## Comparison of mean nearest-neighbour distance and minimum optical phonon frequency across crystals of space group Pmm2 that contain sulfur

The values of mean nearest-neighbour distance and minimum optical phonon frequency shown here for 9 crystals of space group Pmm2 that contain sulfur come from PET-OMat-S calculations carried out in UPET.

\begin{tabular}{lrr}
\hline
crystal & mean nearest-neighbour distance (Å) & min. optical phonon at Γ (cm⁻¹) \\
\hline
MgMnSeS & 2.474 & 81.1 \\
Mg2Zn2Te3S & 2.572 & 43.3 \\
BaTiH2S2 & 2.199 & 93.2 \\
Sn2SeS & 2.851 & -79.6 \\
CaCdSeS & 2.660 & 50.7 \\
Zn3HgSe2S2 & 2.430 & 33.4 \\
SnPbSeS & 2.893 & -110.1 \\
BaNiTeS & 2.653 & -114.7 \\
MgCuSeS & 2.360 & 76.0 \\
\hline
\end{tabular}

The mean nearest-neighbour distance and the minimum optical phonon frequency run roughly against each other in this table, in that a larger mean nearest-neighbour distance usually comes with a lower minimum optical phonon frequency. One exception is Sn2SeS against BaNiTeS: Sn2SeS has the larger mean nearest-neighbour distance (2.851 Å against 2.653 Å), yet its minimum optical phonon frequency is higher, at -79.6 cm⁻¹ compared with -114.7 cm⁻¹.

Another counter-example: although CaCdSeS has a larger mean nearest-neighbour distance than Zn3HgSe2S2 (2.660 Å and 2.430 Å respectively), its minimum optical phonon frequency is higher, at 50.7 cm⁻¹ compared with 33.4 cm⁻¹. In this set, BaTiH2S2 has the smallest mean nearest-neighbour distance, at 2.199 Å, and SnPbSeS the largest mean nearest-neighbour distance, at 2.893 Å. In the table below, any negative phonon frequency should be read as an imaginary one. Such a mode shows that the structure is not stable as it stands.